# Calculated effective electron mass and minimum direct gap of crystals that contain indium

For 17 crystals that contain indium, the effective electron mass and minimum direct gap were calculated with r2SCAN using GPAW, and the results are collected in the following table.

| crystal | electron mass (mₑ) | minimum direct gap (eV) |
|---|---|---|
| AlGa2In3As6 (Cm) | 0.04 | 0.48 |
| Ga5In2As7 (Cm) | 0.04 | 0.55 |
| BeIn2P2S (P-6m2) | 0.38 | 0.78 |
| In2O3 (P3_121) | 0.14 | 0.94 |
| Y3Sc2InN6 (Cm) | 0.30 | 1.04 |
| Rb2InAgCl6 (Fm-3m) | 0.30 | 1.52 |
| In2O3 (Pbcn) | 0.17 | 1.55 |
| InBr (Cmcm) | 0.24 | 1.57 |
| AlGaInN3 (Imm2) | 0.18 | 1.60 |
| ZrIn2PbO6 (R32) | 0.86 | 2.50 |
| Lu3InO6 (Pm) | 0.39 | 2.59 |
| NaInW2O8 (I-4) | 0.88 | 2.70 |
| In2Ge2O7 (C2/m) | 0.26 | 2.71 |
| CaAlInTe2S2 (C2) | 0.76 | 2.79 |
| InTlB2O6 (R-3) | 0.46 | 2.80 |
| ScInBi2O6 (R3) | 0.71 | 3.62 |
| Al5InN6 (P4/mmm) | 0.41 | 4.18 |

A tendency can be seen for the minimum direct gap to be larger in crystals whose effective electron mass is larger. For BeIn2P2S and AlGaInN3 the tendency does not hold. With 0.38 mₑ, the effective electron mass of BeIn2P2S is larger than the 0.18 mₑ of AlGaInN3, yet its minimum direct gap, 0.78 eV, is smaller than 1.60 eV.